MACE was used to calculate surface energy and mean nearest-neighbour distance at the MACE-MPA-0 level for 9 films that contain mercury, and the table reports the values obtained.

```
crystal            crystal structure    film  surface energy (J/m²)  mean nearest-neighbour distance (Å)
MgZn2HgO4(11-20)                P3m1   5.0 Å                  0.716                               1.9554
HgAs2O6(11-20)                 P-31m   5.0 Å                  0.377                               1.8168
Zn2Cd2HgS5(11-20)                R3m   6.1 Å                  0.312                               2.4188
ZnCdHg2S4(010)                    Cm  10.3 Å                  0.227                               2.4459
HgPbS2(11-20)                    R3m   8.2 Å                  0.192                               2.5816
ZnCdHgTe3(010)                    Cm   6.9 Å                  0.151                               2.7155
HgSe(110)                zinc blende  15.5 Å                  0.129                               2.6742
HgZnTe2(11-20)                   R3m   8.9 Å                  0.106                               2.6950
Hg2AsI(11-20)                    R3m   4.5 Å                  0.026                               2.6377
```

The highest surface energy in the table belongs to MgZn2HgO4(11-20) (0.716 J/m²), the lowest to Hg2AsI(11-20) (0.026 J/m²). Crystals with a larger mean nearest-neighbour distance mostly have a lower surface energy. ZnCdHgTe3(010) and Hg2AsI(11-20) deviate from this tendency. ZnCdHgTe3(010) has the larger mean nearest-neighbour distance of the two (2.7155 Å against 2.6377 Å), yet its surface energy is higher than that of Hg2AsI(11-20) (0.151 J/m² against 0.026 J/m²).